Results for crystals that contain oxygen: maximum atomic spin moment, band gap and formation energy

For 14 crystals that contain oxygen, maximum atomic spin moment, band gap and formation energy were calculated with PBEsol using VASP 6.6.1. The results are given below.

```
crystal    structure  max. spin moment of an atom (μB)  band gap (eV)  formation energy (eV/atom)
Mn2SO          P-4m2                             3.738            0.3                      −1.007
Co2As2O7        C2/m                             2.565            0.0                      −1.022
Zn4CuO5         Imm2                             0.526            0.0                      −1.244
MnBiO3            R3                             4.054            0.3                      −1.490
MgMn2CdO4         Pm                             4.337            0.0                      −1.537
CeZnSbO       P4/nmm                             0.864            0.0                      −1.646
LiMn2O3         C2/c                             3.975            0.0                      −1.677
RbLiMn3O6         C2                             3.549            0.0                      −1.704
Mg2RuO4         Cmce                             1.371            0.0                      −1.773
CaFeBrO2        C2/m                             3.281            0.0                      −1.916
Sr2RuSnO6     P4/mmm                             0.406            0.0                      −2.069
LiMnPO4        P-42c                             4.418            2.0                      −2.148
NaLa2FeO6        R-3                             2.311            0.7                      −2.503
Hf3VO8          Immm                             0.981            0.0                      −3.273
```

No clear relation between maximum atomic spin moment and formation energy is seen in this table. The formation energy ranges from −3.273 eV/atom for Hf3VO8 to −1.007 eV/atom for Mn2SO.